For 11 crystals of three elements, the table reports density and volume per atom as obtained from calculations with PBE. These calculations were carried out in CP2K. The mean atomic mass requires no calculation beyond the formula of each crystal.

```
crystal,mean atomic mass (u),density (g/cm³),volume per atom (Å³)
In4As3P (R3m),89.38,5.1,29.10
Al3GaSb4 (Amm2),79.71,4.4,30.28
In2TeSe (P4/mmm),109.05,6.3,28.77
VWGe4 (F222),87.55,9.4,15.53
InBiO2 (P4mm),88.95,7.6,19.43
Pt4Si3Ge (Cmc2_1),117.15,12.3,15.80
NiPtS2 (Pmmm),79.47,7.5,17.59
BaCd2P2 (P-3m1),84.82,5.3,26.55
ScTlGe (half-Heusler),107.32,6.8,26.37
Pd2SiGe (Pmc2_1),78.39,8.1,16.00
KInBr2 (P-3m1),78.43,3.4,38.33
```

Across the table, the volume per atom is largest for KInBr2 and smallest for VWGe4. The two values are 38.33 Å³ and 15.53 Å³. In most cases, a higher density goes with a smaller volume per atom. In2TeSe runs against this tendency when compared with BaCd2P2. Its density is higher, with 6.3 g/cm³ as opposed to 5.3 g/cm³. Its volume per atom, however, is larger, with 28.77 Å³ as opposed to 26.55 Å³. Although the atoms of In2TeSe occupy more room than those of BaCd2P2, In2TeSe is denser. The reason is its mean atomic mass of 109.05 u, compared with 84.82 u. Density is this mass divided by the volume per atom. Averaged over the 4 crystals that contain germanium, the volume per atom is 18.43 Å³. For the rest of the table the mean is 27.15 Å³.